# Results for crystals of three elements: Fermi velocity and degree of spin polarisation near the Fermi level

This table lists the Fermi velocity and degree of spin polarisation near the Fermi level of 7 crystals of three elements. All values were calculated with PBE in GPAW 26.7.0. We did not relax the structures with the same method. That step was done with PBEsol.

| crystal | structure | mean Fermi velocity (×10⁵ m/s) | degree of spin polarisation (%) |
|---|---|---|---|
| TiCrN2 | P4/mmm | 5.4 | 12 |
| Zn2CoAu | P4/mmm | 4.6 | 18 |
| MnZn2Au | P4/mmm | 5.5 | 35 |
| AlCoAg2 | P3m1 | 4.0 | 37 |
| TiNbCo2 | P4/mmm | 2.8 | 45 |
| FeCo2Pt | Pmm2 | 2.7 | 59 |
| FeCoPd2 | Heusler | 2.2 | 87 |

- The highest degree of spin polarisation near the Fermi level belongs to FeCoPd2 (87 %). The lowest degree of spin polarisation near the Fermi level belongs to TiCrN2 (12 %).
- The degree of spin polarisation near the Fermi level and the Fermi velocity mostly move in opposite directions here. Where the degree of spin polarisation near the Fermi level is higher, the Fermi velocity is usually lower.
- MnZn2Au and TiCrN2 break the pattern. MnZn2Au has the higher degree of spin polarisation near the Fermi level, at 35 % against 12 %. Its Fermi velocity, 5.5 ×10⁵ m/s, is higher than the 5.4 ×10⁵ m/s of TiCrN2.